Table: band gaps of crystals of four elements

The table below lists the band gaps of 13 crystals of four elements, calculated with HSE06 in VASP. The crystal structures had been relaxed with r2SCAN before these calculations were carried out. The mean atomic mass is determined by the formula and does not depend on the calculations.

| crystal | structure | mean atomic mass (u) | band gap (eV) |
|---|---|---|---|
| YScSi2O7 | C2/c | 27.46 | 6.46 |
| BaSrTi2O6 | Imm2 | 41.67 | 3.44 |
| Sr4TiSnO8 | C2/m | 46.07 | 4.90 |
| WMoSi2C4 | P3m1 | 48.00 | 0.00 |
| Ba2NbAlO6 | Fm-3m | 49.05 | 4.49 |
| Sr3HfGeO7 | I4mm | 52.16 | 4.38 |
| BaZr2SnO6 | Pmm2 | 53.45 | 3.92 |
| TaNb2Al7Cu2 | Cm | 56.89 | 0.00 |
| Hf2InCuO6 | R3 | 63.13 | 2.86 |
| Al3In2Sb2P3 | Cm | 64.70 | 1.75 |
| Y3Sc2InAs6 | P3m1 | 76.75 | 0.00 |
| GaIn2Bi2P | I-4m2 | 124.72 | 0.00 |
| Tl2CuAgTe4 | I-4 | 136.32 | 0.00 |

Crystals with a larger band gap tend to have a lower mean atomic mass, although the trend is not perfect. The trend does not hold everywhere. Compare Hf2InCuO6 and WMoSi2C4, with a band gap of 2.86 eV and 0.00 eV respectively. Although Hf2InCuO6 has the larger band gap, its mean atomic mass of 63.13 u is higher than the 48.00 u found for WMoSi2C4. Ba2NbAlO6 and BaSrTi2O6 also go against the trend. The band gap of Ba2NbAlO6 is larger than that of BaSrTi2O6 (4.49 eV and 3.44 eV respectively), but the mean atomic mass of Ba2NbAlO6, at 49.05 u, is higher than the 41.67 u found for BaSrTi2O6. Averaged over the 7 crystals that contain oxygen, the band gap is 4.35 eV. The remaining crystals average 0.29 eV.